Here you will find 12 films that contain phosphorus, each with its band gap and surface energy. None of these values are measured. They come from PBE calculations run in GPAW.

| crystal | crystal structure | film | band gap (eV) | surface energy (J/m²) |
|---|---|---|---|---|
| Al2AsP(11-20) | P3m1 | 9.9 Å | 1.672 | 0.70 |
| AlGa2As2P(100) | Imm2 | 8.0 Å | 1.203 | 0.70 |
| CuSi2P3(11-20) | P3m1 | 3.7 Å | 0.857 | 0.41 |
| B2PN(11-20) | P3m1 | 8.7 Å | 0.843 | -0.18 |
| VPO4(100) | I-4 | 7.9 Å | 0.466 | 0.65 |
| Al3As2P(11-20) | P3m1 | 6.0 Å | 0.357 | 0.80 |
| TaPO(010) | P2_1/c | 5.7 Å | 0.164 | 1.06 |
| WP2(100) | C2/m | 11.2 Å | 0.000 | 1.52 |
| MnCoP(010) | Pnma | 6.9 Å | 0.000 | 2.14 |
| NaMnP(100) | P4/nmm | 5.6 Å | 0.000 | 0.94 |
| MoP(11-20) | WC type | 6.5 Å | 0.000 | 2.30 |
| TaVP2(010) | Imm2 | 9.9 Å | 0.000 | 2.65 |

The highest surface energy here is that of TaVP2(010), 2.65 J/m², and the lowest is that of B2PN(11-20), -0.18 J/m². The surface energy and the band gap mostly move in opposite directions: a higher surface energy usually comes with a smaller band gap. Al2AsP(11-20) and B2PN(11-20) are an example where the tendency fails: the surface energy of Al2AsP(11-20) is higher (0.70 J/m² against -0.18 J/m²), and still its band gap, 1.672 eV, is larger than the 0.843 eV found for B2PN(11-20).